Bulk modulus, shear modulus and elastic constant C44 of crystals of the CsCl type, calculated values

For this sheet I ran rVV10 calculations in the unnamed code on 6 crystals of the CsCl type. The table gives the resulting bulk modulus, shear modulus and elastic constant C44.

| crystal | bulk modulus (GPa) | shear modulus (GPa) | C44 (GPa) |
|---|---|---|---|
| MnAu | 111.55 | 31.79 | 60 |
| YIn | 58.00 | 21.82 | 45 |
| LiAu | 55.58 | 12.57 | 34 |
| YCu | 73.06 | 34.52 | 36 |
| ZnAu | 110.69 | 16.40 | 39 |
| MgAu | 80.99 | 29.31 | 45 |

The elastic constant C44 is highest for MnAu, with 60 GPa, and lowest for LiAu, with 34 GPa. In most cases, the crystal with the higher bulk modulus also has the higher elastic constant C44. The tendency does not hold for ZnAu and YIn: although the bulk modulus of ZnAu (110.69 GPa) is higher than that of YIn (58.00 GPa), the elastic constant C44 of ZnAu (39 GPa) is lower than that of YIn (45 GPa). Although MnAu and ZnAu have nearly equal bulk moduli, 111.55 GPa and 110.69 GPa, their elastic constants C44 of 60 GPa and 39 GPa are clearly different.